**Table of calculated density, bulk modulus, elastic constant C33 and formation energy: crystals of four elements**

This table gives calculated values, not measured ones: the density, bulk modulus, elastic constant C33 and formation energy of 9 crystals of four elements, obtained with MACE-MPA-0 in MACE.

```
crystal      structure  density (g/cm³)  bulk modulus (GPa)  C33 (GPa)  formation energy (eV/atom)
TiNbSiC            R3m            5.482              162.94      226.4                      -0.655
Sc2AlBiO6          R-3            5.540              143.04      209.8                      -2.816
Ti12Zn2TlSn      P-6m2            6.178              112.05      195.4                      -0.107
ZnIn2SnO6           R3            6.768              139.87      191.4                      -1.693
NaRu2BiO6       P4/mmm            7.114              162.00      259.7                      -1.158
Mn3GaFe3Ge        P4mm            7.931              108.44      140.7                      -0.072
BaCoPtAs2        I-4m2            8.361               53.87       54.9                      -0.623
TiTa6SiC4        P-6m2           12.695              263.68      371.9                      -0.518
HfWGeC             R3m           12.744              162.38      240.5                      -0.387
```

Of all entries, TiTa6SiC4 reaches the highest elastic constant C33 (371.9 GPa), while BaCoPtAs2 shows the lowest (54.9 GPa). Ranking the crystals by elastic constant C33 and by bulk modulus gives broadly similar orders, with a higher elastic constant C33 usually meaning a higher bulk modulus. The tendency does not hold between NaRu2BiO6 and TiNbSiC: the elastic constant C33 is 259.7 GPa for NaRu2BiO6 and 226.4 GPa for TiNbSiC, but the bulk modulus is 162.00 GPa for NaRu2BiO6 and 162.94 GPa for TiNbSiC, so NaRu2BiO6 has the lower bulk modulus.